# Crystals that contain carbon: densities of states near the Fermi level

The following table covers 15 crystals that contain carbon. Their densities of states near the Fermi level are not measured values but results of PBE calculations that I carried out with CP2K. Before these calculations, I relaxed the crystal structures with PBEsol. The mean atomic mass is fixed by the formula of each crystal and is therefore not a calculated result.

```
crystal	structure	mean atomic mass (u)	DOS within 0.2 eV of the Fermi level (states/eV per atom)
Sc2CO	P-6m2	29.5	0.07
SiGe3SnPb2C	Amm2	98.9	0.13
ZrHf2C3	Immm	80.7	0.14
ZrTi2C3	P-3m1	37.2	0.15
InCuB2C2	P-3m1	37.3	0.18
ZrTa2C3	P-3m1	81.5	0.29
HfTaAlC	P-3m1	99.6	0.31
HfTaNb2C4	C2/m	74.2	0.31
Nb4C3N	Pm-3m	52.7	0.37
Ti2NbCN2	P3m1	38.1	0.38
Nb4C3	R-3m	58.2	0.38
HfNb2CN2	Immm	67.4	0.40
TaNbMoC3	Imm2	67.6	0.41
Ti5VC4	P-3m1	33.8	0.42
NbSiC2	P6_3mc	36.3	0.43
```

- I find no clear connection between the mean atomic mass and the density of states near the Fermi level of these crystals.
- Although the mean atomic mass is almost equal for ZrHf2C3 (80.7 u) and ZrTa2C3 (81.5 u), the density of states near the Fermi level is 0.14 states/eV per atom for ZrHf2C3 and 0.29 states/eV per atom for ZrTa2C3.
- Averaged over the 7 crystals that contain niobium, the density of states near the Fermi level is 0.38 states/eV per atom. For the rest of the table, the mean is 0.21 states/eV per atom.
- Of the crystals in the table, NbSiC2 has the highest density of states near the Fermi level (0.43 states/eV per atom) and Sc2CO the lowest (0.07 states/eV per atom).